**Screening results: surface energy and mean nearest-neighbour distance for films with (11-20) faces**

For this screening we calculated the surface energy and mean nearest-neighbour distance of 9 films with (11-20) faces using PET-MAD-S 1.6 as implemented in UPET 0.3.1, and the results are collected in the table.

| crystal | crystal structure | film | surface energy (J/m²) | mean nearest-neighbour distance (Å) |
|---|---|---|---|---|
| InP(11-20) | wurtzite | 14.7 Å | 0.6 | 2.53 |
| CuAgBr2(11-20) | R3m | 6.3 Å | 0.1 | 2.46 |
| Ge2Sn3C(11-20) | P3m1 | 8.1 Å | 0.7 | 2.40 |
| GaInP2(11-20) | R3m | 8.1 Å | 0.7 | 2.39 |
| Al3Ga2As2P3(11-20) | R3m | 7.9 Å | 0.9 | 2.36 |
| Zn2SeS(11-20) | R3m | 5.9 Å | 0.5 | 2.31 |
| TaNbC2(11-20) | R-3m | 4.7 Å | 3.7 | 2.18 |
| MgZnO2(11-20) | P3m1 | 6.6 Å | 1.3 | 1.90 |
| TiSiC2(11-20) | R3m | 8.0 Å | 2.1 | 1.88 |

As a rule, though not without exceptions, a crystal with a larger mean nearest-neighbour distance in this table has a lower surface energy. Compare Ge2Sn3C(11-20) with Zn2SeS(11-20): the mean nearest-neighbour distance is larger for Ge2Sn3C(11-20) (2.40 Å against 2.31 Å), while the surface energy is higher (0.7 J/m² against 0.5 J/m²). At the top of the range, the mean nearest-neighbour distance of InP(11-20) is largest, at 2.53 Å. At the bottom sits TiSiC2(11-20), with 1.88 Å.